## Point defects in crystals that contain silicon, change in volume per atom and distance to the site's neighbours

The table lists change in volume per atom and distance to the site's neighbours for 12 point defects in crystals that contain silicon, all calculated with PET-OMAD-S in UPET.

```json
[
  {"crystal": "Ti3TaSi4", "crystal structure": "Pmmm", "defect": "25% Sn", "change in volume (%)": 8.333, "mean distance to neighbours (Å)": 2.8983},
  {"crystal": "TaNbSi2", "crystal structure": "Pmm2", "defect": "12.5% Ga", "change in volume (%)": 0.017, "mean distance to neighbours (Å)": 2.8442},
  {"crystal": "SiAs2", "crystal structure": "Pa-3", "defect": "Te-doped, cell of 24 atoms", "change in volume (%)": 2.474, "mean distance to neighbours (Å)": 2.6682},
  {"crystal": "Si5Ge3Sn2", "crystal structure": "R3m", "defect": "16.7% Sb", "change in volume (%)": 0.211, "mean distance to neighbours (Å)": 2.5805},
  {"crystal": "Si7Ge", "crystal structure": "Pmm2", "defect": "Sn-doped, cell of 32 atoms", "change in volume (%)": 1.445, "mean distance to neighbours (Å)": 2.5361},
  {"crystal": "Si7Sn3", "crystal structure": "R3m", "defect": "4.76% As", "change in volume (%)": 0.687, "mean distance to neighbours (Å)": 2.5149},
  {"crystal": "SiGe2Pb", "crystal structure": "R3m", "defect": "Ga-doped, cell of 28 atoms", "change in volume (%)": 0.025, "mean distance to neighbours (Å)": 2.5019},
  {"crystal": "Si5Ge3", "crystal structure": "Pm", "defect": "Al-doped, cell of 32 atoms", "change in volume (%)": 0.866, "mean distance to neighbours (Å)": 2.4326},
  {"crystal": "Si", "crystal structure": "P6_3/mmc", "defect": "Ge-doped, −1.5% biaxial strain in the (0001) plane, cell of 36 atoms", "change in volume (%)": 0.140, "mean distance to neighbours (Å)": 2.3688},
  {"crystal": "Si2GeC", "crystal structure": "Cm", "defect": "As-doped, cell of 32 atoms", "change in volume (%)": 0.379, "mean distance to neighbours (Å)": 2.3523},
  {"crystal": "NbSi7C8", "crystal structure": "P3m1", "defect": "4.76% Ga", "change in volume (%)": 0.909, "mean distance to neighbours (Å)": 2.0109},
  {"crystal": "SiGeC", "crystal structure": "C2/m", "defect": "25% Ga", "change in volume (%)": 0.315, "mean distance to neighbours (Å)": 2.0051}
]
```

Plotted against the change in volume per atom, the distance to the site's neighbours would show no clear pattern for these entries.